**Computed density, volume per atom and basal-plane Drude plasma energy of selected crystals that contain ruthenium**

We calculated the density, volume per atom and basal-plane Drude plasma energy of 8 crystals that contain ruthenium with PBEsol in the unnamed plane-wave code, and the table summarizes the results.

| crystal | structure | density (g/cm³) | volume per atom (Å³) | basal-plane Drude plasma energy (eV) |
|---|---|---|---|---|
| AgIrRuMo | P3m1 | 13.979 | 14.762 | 6.830 |
| RuMo | R-3m | 11.394 | 14.356 | 9.269 |
| HfNiRuSi2 | I-4m2 | 9.279 | 14.117 | 3.991 |
| CuRu5 | P-6m2 | 11.981 | 13.141 | 7.460 |
| AlNiRuMo | P4mm | 8.985 | 13.062 | 5.363 |
| CuRu | WC type | 10.822 | 12.630 | 7.917 |
| Zr2RuN3 | P-3m1 | 8.288 | 10.871 | 4.543 |
| Ti2RuC2N | P-3m1 | 6.749 | 9.630 | 2.645 |

The basal-plane Drude plasma energy and the density tend to go together in this table: a higher basal-plane Drude plasma energy usually comes with a higher density. The trend does not hold for RuMo and AgIrRuMo. The basal-plane Drude plasma energy is 9.269 eV for RuMo and 6.830 eV for AgIrRuMo, while the density is 11.394 g/cm³ and 13.979 g/cm³ respectively, so the density of RuMo is lower. RuMo has the highest basal-plane Drude plasma energy in the table (9.269 eV), and Ti2RuC2N the lowest (2.645 eV).